The following values of the minimum direct gaps refer to 17 crystals that contain titanium and were obtained from LDA calculations performed with FLEUR. The structural parameters on which these values rest were obtained in an earlier relaxation with PBEsol. Unlike the other columns, the mean atomic mass is obtained from the formula alone and not from the calculations.

| crystal | mean atomic mass (u) | minimum direct gap (eV) |
|---|---|---|
| TiO2 (P4_2/mnm) | 26.6 | 1.809 |
| TiNF (half-Heusler) | 27.0 | 2.225 |
| TiGe (zinc blende) | 60.2 | 0.148 |
| BaTi2SnO6 (Fm-3m) | 44.8 | 1.585 |
| Ba2TiO4 (I4/mmm) | 55.2 | 1.920 |
| Rb2TiCl6 (Fm-3m) | 47.9 | 2.044 |
| BaTi2PbO6 (Amm2) | 53.6 | 2.404 |
| Ba2TiSnO6 (P4/mmm) | 53.7 | 2.025 |
| TiPtGe (half-Heusler) | 105.2 | 1.781 |
| TiPdGe (half-Heusler) | 75.6 | 1.507 |
| HfTiPb2O6 (I4/m) | 73.7 | 2.289 |
| BaTiO3 (Amm2) | 46.6 | 2.446 |
| SrTiN2 (P4/nmm) | 40.9 | 0.672 |
| PbTiO3 (cubic perovskite) | 60.6 | 1.553 |
| ZrTiO4 (Cmmm) | 33.8 | 2.203 |
| TiO2 (rutile) | 26.6 | 1.802 |
| SrTiO3 (P4mm) | 36.7 | 2.203 |

The largest minimum direct gap in the table belongs to BaTiO3 (2.446 eV), the smallest to TiGe (0.148 eV). The values of the minimum direct gap and of the mean atomic mass appear largely unrelated in the present selection.